The data cover 13 crystals of space group F-43m that contain silicon. Their densities were computed in VASP at the PBE level. The mean atomic mass follows directly from the formula of each crystal.

```
crystal   mean atomic mass (u)  density (g/cm³)
TaWSi4                      80              9.7
PdRu5Si                     91              6.7
PtSi4Ge                     63              6.6
HfTi4Si                     66              6.3
TiSiTe4                     98              5.8
Zn4SiN                      51              5.7
SiGe5                       65              5.5
SiAs3                       63              4.7
Si5O                        26              3.0
SiCl5                       34              2.6
Ti5Si2Te                    53              2.6
SiB5C                       13              2.5
SiS5                        31              1.9
```

As a rule, a higher mean atomic mass comes with a higher density. The trend is clear but not strict. TiSiTe4 and TaWSi4 form an exception. The mean atomic mass of TiSiTe4 is 98 u, against 80 u for TaWSi4. The density of TiSiTe4 is 5.8 g/cm³, which is lower than the 9.7 g/cm³ of TaWSi4.

TiSiTe4 is less dense than TaWSi4. Its atoms are heavier. Each atom of TiSiTe4 occupies 28.14 Å³, each atom of TaWSi4 only 13.60 Å³. That difference in volume explains the density fully. The highest density in the table belongs to TaWSi4, at 9.7 g/cm³. The lowest belongs to SiS5, at 1.9 g/cm³.